**Calculated minimum optical phonon frequency, volume per atom and density of crystals of space group P4/mmm that contain silicon**

The table below lists the minimum optical phonon frequency, volume per atom and density of 10 crystals of space group P4/mmm that contain silicon, as calculated with MACE-MPA-0 in MACE 0.3.16.

```
crystal    min. optical phonon at Γ (cm⁻¹)  volume per atom (Å³)  density (g/cm³)
Ti2SiGe                                105                14.967             5.45
CoMoSi4                                137                12.542             5.90
In2CdSiO6                             -369                12.264             6.31
La2CdSiO6                             -391                12.836             6.65
SrSi2PbO6                               87                10.347             7.17
NbWSi4                                 131                14.043             7.67
Nd2HgSiO6                             -367                13.066             7.79
NbWSiC                                -250                13.433             9.79
ZnPt5Si                                 58                15.409            16.46
ZnPt6Si                                -68                14.942            17.56
```

The minimum optical phonon frequency and the density of these crystals do not appear to be related in any clear way. Dividing the table into the 4 crystals that contain oxygen and those that do not gives mean minimum optical phonon frequency values of -260 cm⁻¹ and 19 cm⁻¹ respectively. Readers should take any negative value among these phonon frequencies to be an imaginary frequency. Its presence means that this form of the structure is not stable.